### Calculated density of states near the Fermi level, distance to the site's neighbours and change in volume per atom of point defects in crystals that contain scandium

VASP 6.6.1 calculations at the r2SCAN level gave the density of states near the Fermi level, distance to the site's neighbours and change in volume per atom of 16 point defects in crystals that contain scandium shown in the table.

\begin{tabular}{lrrrrr}
\hline
crystal & crystal structure & defect & DOS within 0.4 eV of the Fermi level (states/eV per atom) & mean distance to neighbours (Å) & change in volume (\%) \\
\hline
ScN & rock salt & 12.5\% Zr & 0.099 & 2.2458 & 0.487 \\
Sc2SnS4 & P4/mmm & 12.5\% N & 0.251 & 2.4209 & -7.444 \\
ThSc3As4 & Pm-3m & 25\% Sn & 0.254 & 2.8891 & 5.075 \\
ScAl3 & Cu3Au type & 12.5\% Ti & 0.303 & 2.8445 & -1.301 \\
Sc4Ir7Si6 & Im-3m & Sb-doped, cell of 34 atoms & 0.353 & 2.6494 & 1.764 \\
Mg16ScAl12 & I-43m & In-doped, cell of 29 atoms & 0.373 & 3.2648 & 0.798 \\
ScAl2 & cubic Laves & Ge-doped, cell of 24 atoms & 0.462 & 2.6933 & -0.451 \\
Sc3InN & Pm-3m & P-doped, cell of 40 atoms & 0.472 & 2.4126 & 3.682 \\
ScCo3B2 & P6/mmm & Ta-doped, cell of 36 atoms & 0.506 & 2.8164 & -0.634 \\
ScSn3 & P6\_3/mmc & 25\% Lu & 0.520 & 3.2880 & 0.740 \\
ScTe & P6\_3/mmc & 25\% Y & 0.581 & 3.0737 & 3.766 \\
Sc8CN3 & R-3m & Ta-doped, cell of 24 atoms & 0.583 & 2.1707 & -1.714 \\
Sc2C & CdI2 type & Ta-doped, cell of 27 atoms & 0.765 & 2.0976 & -1.948 \\
ScNi2 & cubic Laves & Nb-doped, cell of 24 atoms & 0.818 & 2.8409 & -0.697 \\
ScOs2 & P6\_3/mmc & 8.33\% Zr & 0.855 & 3.0829 & 0.112 \\
ScAg & CsCl type & Ta-doped, cell of 32 atoms & 0.885 & 2.8924 & -0.826 \\
\hline
\end{tabular}

Ta-doped ScAg has the highest density of states near the Fermi level (0.885 states/eV per atom) and ScN with 12.5% Zr the lowest (0.099 states/eV per atom). No clear relation between the density of states near the Fermi level and the change in volume per atom can be seen in this table. For ScTe with 25% Y and Ta-doped Sc8CN3, the density of states near the Fermi level is nearly the same (0.581 states/eV per atom, 0.583 states/eV per atom), whereas the change in volume per atom is 3.766 % for ScTe with 25% Y and -1.714 % for Ta-doped Sc8CN3.